Each row is one of 12 crystals that contain strontium, with its minimum optical phonon frequency and mean nearest-neighbour distance as calculated with CHGNet 0.3.0 in the chgnet package.

| crystal | min. optical phonon at Γ (cm⁻¹) | mean nearest-neighbour distance (Å) |
|---|---|---|
| Sr3FeTeO7 (I4mm) | 49 | 2.1392 |
| SrCu2O3 (Cmmm) | -33 | 2.0291 |
| Sr4MgHf3O10 (I-4m2) | -44 | 2.3120 |
| Sr4MgCr3O10 (I-4m2) | -62 | 2.1050 |
| Sr2MnPbO6 (P-3m1) | -94 | 2.1143 |
| Sr3HfSnO7 (I4mm) | -100 | 2.1902 |
| Sr4MgZr3O10 (I-4m2) | -103 | 2.3228 |
| BaSrMgO3 (Imm2) | -112 | 2.2574 |
| Sr2MnSnO6 (P-3m1) | -149 | 2.1071 |
| SrFePbBiO6 (F-43m) | -176 | 2.1969 |
| SrVInO4 (I4mm) | -191 | 2.0687 |
| SrFeSnBiO6 (F-43m) | -220 | 2.1901 |

There is no obvious connection in this table between the mean nearest-neighbour distance of a crystal and its minimum optical phonon frequency.

So look at the table of phonon frequencies here. Whenever you see a negative number, read it as an imaginary frequency. That tells us the structure isn't stable in this form.